Using GPAW 26.7.0 and r2SCAN+D3(BJ), the mean nearest-neighbour distance and band gap were calculated for 9 sheets that contain sulfur. The results are tabulated below.

```
crystal                   form  mean nearest-neighbour distance (Å)  band gap (eV)
TaS2     turned 180°, S over S                               2.4664          0.000
ReWS4                 2 layers                               2.3816          0.000
PdPtTeS           single layer                               2.4564          0.000
NbS2                  2 layers                               2.4714          0.000
SrBiS2F               2 layers                               2.5514          0.876
SnSeS      parallel, S over Se                               2.6240          0.996
ZrS2              single layer                               2.5642          1.541
Mo2Se3S           single layer                               2.4634          1.604
SiS2                  2 layers                               2.1505          2.009
```

TaS2 and Mo2Se3S have nearly the same mean nearest-neighbour distance (2.4664 Å and 2.4634 Å) but clearly different band gaps (0.000 eV and 1.604 eV). No clear relation between the mean nearest-neighbour distance and the band gap is apparent in this table.